## Table of surface energy and work function for films with (110) faces

This table covers 9 films with (110) faces. It gives their surface energy and work function, calculated with PBE. The program was CP2K.

```
crystal,crystal structure,film,surface energy (J/m²),work function (eV)
AlNi(110),CsCl type,12.3 Å,1.6,4.903
VB(110),rock salt,9.1 Å,4.0,4.330
Sn(110),I4_1/amd,6.3 Å,0.6,4.041
Al3InCu2(110),Fmm2,8.7 Å,0.9,4.320
Zr2HfCN2(110),I4mm,9.2 Å,1.5,2.677
WMo(110),CsCl type,17.9 Å,3.1,4.644
NiCu2(110),C2/m,4.9 Å,1.8,4.521
AlIn6(110),C2/m,9.6 Å,0.3,3.890
Ta(110),bcc,16.4 Å,2.4,4.939
```

As a rule, the work function is larger where the surface energy is higher. The rule is not strict. Not every pair fits. For VB(110) the surface energy is 4.0 J/m² and the work function is 4.330 eV. For AlNi(110) they are 1.6 J/m² and 4.903 eV. The work function of VB(110) is smaller, although its surface energy is higher.